# Point defects in crystals that contain calcium and their maximum atomic spin moment, maximum shift of a host atom and defect formation energy

Below you will find 6 point defects in crystals that contain calcium. Their maximum atomic spin moment, maximum shift of a host atom and defect formation energy were computed with PBEsol in the unnamed code.

| crystal | crystal structure | defect | max. spin moment of an atom (μB) | max. shift of a host atom (Å) | defect formation energy (eV) |
|---|---|---|---|---|---|
| Ca2AsH | P4/mmm | H vacancy, cell of 31 atoms | 0.0 | 0.0 | 1.36 |
| CaF2 | fluorite | F vacancy, cell of 23 atoms | 0.0 | 0.0 | 0.68 |
| CaGa2O4 | spinel | Ca vacancy, cell of 27 atoms | 0.4 | 0.1 | 8.89 |
| CaFe2As2 | I4/mmm | Ca-on-Fe antisite, cell of 25 atoms | 0.7 | 0.3 | 2.44 |
| Ca2VO3 | C2/m | O vacancy (next to 3 Ca and 3 V), cell of 47 atoms | 2.1 | 0.1 | 5.80 |
| CaFeSO | P6_3mc | Fe vacancy, cell of 31 atoms | 3.0 | 0.4 | 0.61 |

Crystals with a larger maximum atomic spin moment tend to have a larger maximum shift of a host atom as well, though not in every case. Compare the O vacancy in Ca2VO3 with the Ca-on-Fe antisite in CaFe2As2: the O vacancy in Ca2VO3 has a larger maximum atomic spin moment (2.1 μB versus 0.7 μB), and still its maximum shift of a host atom of 0.1 Å is smaller than the 0.3 Å of the Ca-on-Fe antisite in CaFe2As2.

These are neutral defects. Atoms removed or added are exchanged with the pure elements, and the energies refer to that.